Point defects in crystals that contain tellurium, computed distance to the site's neighbours and change in volume per atom

This table covers 11 point defects in crystals that contain tellurium. The columns give distance to the site's neighbours and change in volume per atom, calculated with PBEsol in VASP 6.6.1.

```
crystal,crystal structure,defect,mean distance to neighbours (Å),change in volume (%)
Cs2Te5,Cmcm,12.5% Ba,3.788,-2.33
Zn2TeS,R3m,"Cu-doped, cell of 28 atoms",2.406,-1.72
MgCdTe2,R3m,"P-doped, +0.75% biaxial strain in the (0001) plane, cell of 28 atoms",2.510,-1.32
Pb4TeSe2S,Pmmm,"P-doped, cell of 32 atoms",2.914,-0.64
PtTe2,CdI2 type,"Br-doped, cell of 27 atoms",2.798,0.14
Cd2Pb3Te5,C2/m,16.7% In,3.091,0.50
Zn4Hg2TeSe5,P3m1,16.7% Tl,2.804,0.87
PdTe,NiAs type,"Ag-doped, cell of 32 atoms",2.851,0.92
Cd3HgTe3S,Pm,"I-doped, cell of 32 atoms",3.024,1.33
Cd5Te4S,R3m,"Tl-doped, cell of 30 atoms",2.885,1.54
Mg4TeS3,P3m1,16.7% Cl,2.768,3.69
```

Here the change in volume per atom says little about the distance to the site's neighbours. No clear trend is seen. The change in volume per atom is largest for Mg4TeS3 with 16.7% Cl (3.69 %) and smallest for Cs2Te5 with 12.5% Ba (-2.33 %).